Listed below are 19 point defects in crystals that contain selenium with their defect formation energy, maximum shift of a host atom and outward shift of the neighbours, as obtained from PBEsol calculations in VASP 6.6.1.

```
crystal      crystal structure                                                    defect  defect formation energy (eV)  max. shift of a host atom (Å)  mean outward shift of neighbours (Å)
Sn2PbTe2Se                P3m1                              Pb vacancy, cell of 23 atoms                          1.20                            0.2                                 0.059
Cd2SeS                     R3m          S-on-Se antisite (site 2 of 2), cell of 32 atoms                         -0.13                            0.1                                -0.080
Li2Mg3As2Se             P4/mmm                Mg vacancy (6-fold site), cell of 31 atoms                          2.62                            0.3                                 0.135
LaTlSe2                   R-3m                              La vacancy, cell of 27 atoms                          7.39                            0.3                                 0.283
SnPb3TeSe2S               Pmmm                        Te-on-S antisite, cell of 32 atoms                          0.67                            0.1                                 0.123
Zn5SeS4                    R3m                Zn vacancy (site 5 of 5), cell of 29 atoms                          3.92                            0.1                                -0.053
PdPtTe2Se2                P3m1               Te vacancy (next to 3 Pd), cell of 23 atoms                          1.44                            0.1                                 0.035
Zn2SeS                     R3m                        Se-on-S antisite, cell of 28 atoms                          0.27                            0.1                                 0.090
TiSeS                        –                       Se vacancy, sheet, cell of 35 atoms                          1.52                            0.3                                 0.330
TiSn3Se4S4                C2/m                       Sn-on-Se antisite, cell of 24 atoms                          0.05                            0.5                                 0.183
BaCu2Se2                I4/mmm                              Se vacancy, cell of 24 atoms                          2.62                            0.3                                -0.306
MgCdHgSe3                 P3m1                              Mg vacancy, cell of 23 atoms                          4.51                            0.2                                -0.141
Al8Te4SeS3                   –  Se-on-Te antisite (site 1 of 2), sheet, cell of 32 atoms                         -0.98                            0.1                                -0.066
Sb2Te2Se                     –                       Se vacancy, sheet, cell of 34 atoms                          1.43                            0.1                                -0.060
CsAsSe2                 P2_1/c                As vacancy (site 1 of 2), cell of 31 atoms                          1.16                            2.2                                -0.796
PdSe2                     Pa-3                       Pd-on-Se antisite, cell of 24 atoms                          0.46                            0.2                                 0.033
Pb5Te2Se3                 R-3m                       Pb-on-Te antisite, cell of 30 atoms                          2.25                            0.1                                -0.019
Zn3HgTe2Se2               Pmm2                       Zn-on-Hg antisite, cell of 32 atoms                         -0.73                            0.2                                -0.158
AlInCu2Se4                 I-4                              In vacancy, cell of 31 atoms                          2.38                            0.2                                -0.217
```

The outward shift of the neighbours is largest for the Se vacancy in TiSeS (0.330 Å) and smallest for the As vacancy in CsAsSe2 (-0.796 Å). Sorting the entries by outward shift of the neighbours does not bring the defect formation energy into any clear order. The energies listed are for neutral defects, with the pure elements as the reservoir for exchanged atoms.